The table lists basal-plane Drude plasma energy and product of resistivity and mean free path for 9 crystals of space group P4/mmm. All values were calculated with r2SCAN in the unnamed plane-wave code.

| crystal | basal-plane Drude plasma energy (eV) | resistivity × mean free path (×10⁻¹⁶ Ω m²) |
|---|---|---|
| TiTa2Ru3 | 5.31 | 7.810 |
| Ti3Ru2W | 6.00 | 9.609 |
| WMo2 | 7.64 | 7.229 |
| CoW | 7.07 | 7.797 |
| TiWGe4 | 5.02 | 14.863 |
| AlRu2Mo3 | 7.01 | 7.761 |
| TiNb2Ru3 | 5.43 | 7.754 |
| Zr2TiIn | 4.35 | 12.058 |
| Ti3In | 4.26 | 10.573 |

A larger product of resistivity and mean free path mostly goes with a lower basal-plane Drude plasma energy in this table. CoW goes against this: its product of resistivity and mean free path is larger than that of TiNb2Ru3 (7.797 ×10⁻¹⁶ Ω m² against 7.754 ×10⁻¹⁶ Ω m²), yet its basal-plane Drude plasma energy is higher (7.07 eV against 5.43 eV).